**Table of formation energy, minimum direct gap and lattice parameter a for crystals of space group R-3m that contain tellurium**

Listed below are 13 crystals of space group R-3m that contain tellurium with their formation energy, minimum direct gap and lattice parameter a. The values were calculated in VASP 6.6.1 at the r2SCAN+D3(BJ) level.

| crystal | formation energy (eV/atom) | minimum direct gap (eV) | a (Å) |
|---|---|---|---|
| P2Te2Se | 0.1393 | 0.5 | 3.805 |
| BTe | 0.1340 | 2.7 | 3.567 |
| P2Te2S | 0.1308 | 0.8 | 3.753 |
| As2Te2Se | -0.0469 | 0.7 | 3.945 |
| Sb2TeSe2 | -0.1983 | 0.6 | 4.113 |
| Bi2Te3 | -0.2688 | 0.7 | 4.394 |
| Bi2Te2Se | -0.3433 | 0.5 | 4.303 |
| Bi2TeSe2 | -0.3466 | 1.0 | 4.234 |
| Bi2Te2S | -0.3562 | 0.6 | 4.255 |
| AlTe | -0.4252 | 2.0 | 4.091 |
| InTe | -0.4467 | 0.7 | 4.322 |
| LiSbTe2 | -0.5196 | 1.0 | 4.286 |
| La2Te2S | -1.8997 | 1.5 | 4.481 |

In most cases, a higher formation energy went with a smaller lattice parameter a. Bi2Te3 and AlTe went against this. With a formation energy of -0.2688 eV/atom, Bi2Te3 exceeded AlTe, at -0.4252 eV/atom, yet the lattice parameter a of Bi2Te3 was 4.394 Å and thus larger than the 4.091 Å of AlTe. In the comparison of Bi2Te2Se with Bi2Te2S, the tendency was broken as well. The formation energy of Bi2Te2Se was higher than that of Bi2Te2S (-0.3433 eV/atom against -0.3562 eV/atom), but its lattice parameter a was larger (4.303 Å against 4.255 Å). Of the crystals in the table, 4 contain bismuth. Their lattice parameter a averaged 4.296 Å, whereas the others averaged 4.040 Å. The lattice parameter a ranged from 3.567 Å for BTe to 4.481 Å for La2Te2S.